I ran PBE calculations in GPAW 26.7.0 for 14 crystals that contain magnesium and collected their densities of states near the Fermi level in the table below. The crystal structures were relaxed beforehand with PBEsol. I derived the mean atomic mass from each formula. It is not an output of the calculations.

```
crystal	structure	mean atomic mass (u)	DOS within 0.2 eV of the Fermi level (states/eV per atom)
MgSnS2	P4/mmm	51.8	0.059
Mg2Hf	cubic Laves	75.7	1.588
NaMg4Sc	F-43m	27.5	0.868
Mg7Sn	P-6m2	36.1	0.458
MgSnP2C2	Pmm2	38.2	0.320
Mg7Al	P-6m2	24.6	0.413
MgScB4	Pmmm	18.8	0.198
LaMg2Al3	P6/mmm	44.7	0.460
MgCu2SeS2	P3m1	49.1	0.714
MgHfSi	P6_3/mmc	77.0	0.657
Mg2HgPt	P6_3/mmc	111.1	0.451
MgCu2	cubic Laves	50.5	0.401
Mg2Ge	I4/mcm	40.4	0.394
Mg4CuAs3	P-6m2	48.2	0.165
```

I see no clear relation between mean atomic mass and density of states near the Fermi level in this table. I find the highest density of states near the Fermi level for Mg2Hf, 1.588 states/eV per atom, and the lowest density of states near the Fermi level for MgSnS2, 0.059 states/eV per atom.